### The mean nearest-neighbour distance and surface energy of films with (100) faces

Here we turn to 9 films with (100) faces. Their mean nearest-neighbour distance and surface energy, as calculated with SevenNet-0 in SevenNet, are listed in the table that follows.

| crystal | crystal structure | film | mean nearest-neighbour distance (Å) | surface energy (J/m²) |
|---|---|---|---|---|
| Ca4Bi2O(100) | I4/mmm | 7.0 Å | 2.699 | 0.6 |
| Hf3Si2(100) | P4/mbm | 14.0 Å | 2.621 | 2.4 |
| HfSi(100) | Pnma | 13.6 Å | 2.580 | 2.3 |
| CoPdSi2(100) | P2_1 | 4.6 Å | 2.368 | 0.8 |
| Ni2SiGe(100) | Pmn2_1 | 6.8 Å | 2.294 | 1.3 |
| CrP(100) | Pnma | 7.9 Å | 2.291 | 1.9 |
| LaAlO3(100) | I4/mcm | 5.4 Å | 1.950 | 1.1 |
| ZrTiO4(100) | Pmma | 3.9 Å | 1.924 | 0.6 |
| MgGeO3(100) | Pnma | 5.1 Å | 1.865 | 1.0 |

Within this set of crystals, the mean nearest-neighbour distance and the surface energy vary without any clear connection between them. In the table, Ca4Bi2O(100) has the largest mean nearest-neighbour distance and MgGeO3(100) the smallest, with values of 2.699 Å and 1.865 Å respectively.